# Table of density of states near the Fermi level and formation energy for crystals of space group C2/m

This table holds 8 crystals of space group C2/m. For each one it gives the density of states near the Fermi level and formation energy, as calculated with PBE+D3(BJ) in VASP 6.6.1.

| crystal | DOS within 0.2 eV of the Fermi level (states/eV per atom) | formation energy (eV/atom) |
|---|---|---|
| NbPtSe4 | 0.6 | -0.45 |
| PdPtSe2 | 0.6 | -0.22 |
| PdPtTe2 | 0.5 | -0.29 |
| TaNb2Se6 | 0.4 | -0.83 |
| YCBr | 0.3 | -1.26 |
| Ta2PbS6 | 0.2 | -0.87 |
| ScNbSe2S2 | 0.2 | -1.20 |
| Hf3Te2Se2S2 | 0.2 | -1.26 |

- In most cases, a crystal with a higher formation energy also has a higher density of states near the Fermi level. This is a tendency, not a law.
- Among the departures from this tendency is Ta2PbS6. Its formation energy of -0.87 eV/atom exceeds the -1.26 eV/atom of YCBr, whereas its density of states near the Fermi level (0.2 states/eV per atom) is lower than the 0.3 states/eV per atom found for YCBr.
- Of the crystals here, 3 contain platinum. For them the mean formation energy is -0.32 eV/atom, against -1.08 eV/atom for the others.